Calculated lattice parameter c and density of crystals of the CdI2 type that contain silicon

The following table holds calculated values. It gives the lattice parameter c and density for 9 crystals of the CdI2 type that contain silicon. The calculations used MACE-MPA-0 in MACE 0.3.16.

```
crystal,c (Å),density (g/cm³)
LiSi2,4.617,1.85
MgSi2,4.821,2.33
CaSi2,4.867,2.52
SrSi2,5.051,3.41
BaSi2,5.251,4.17
NiSi2,5.314,4.97
Ta2Si,5.511,12.76
Al2Si,6.648,2.93
GaSi2,7.224,4.34
```

Where the density is higher, the lattice parameter c is usually larger too. BaSi2 and Al2Si go against this tendency. The density of BaSi2 is higher, at 4.17 g/cm³ against 2.93 g/cm³. Yet its lattice parameter c is smaller, at 5.251 Å against 6.648 Å.

The comparison of Ta2Si with GaSi2 also runs against the tendency. The density is 12.76 g/cm³ for Ta2Si and 4.34 g/cm³ for GaSi2, so it is higher for Ta2Si. The lattice parameter c is 5.511 Å for Ta2Si and 7.224 Å for GaSi2, so it is smaller for Ta2Si. In the series MgSi2 2.33 g/cm³, CaSi2 2.52 g/cm³, SrSi2 3.41 g/cm³, BaSi2 4.17 g/cm³, one element is replaced by the next one down its group. The density increases with each step. Ta2Si has the highest density in the table, at 12.76 g/cm³. LiSi2 has the lowest, at 1.85 g/cm³.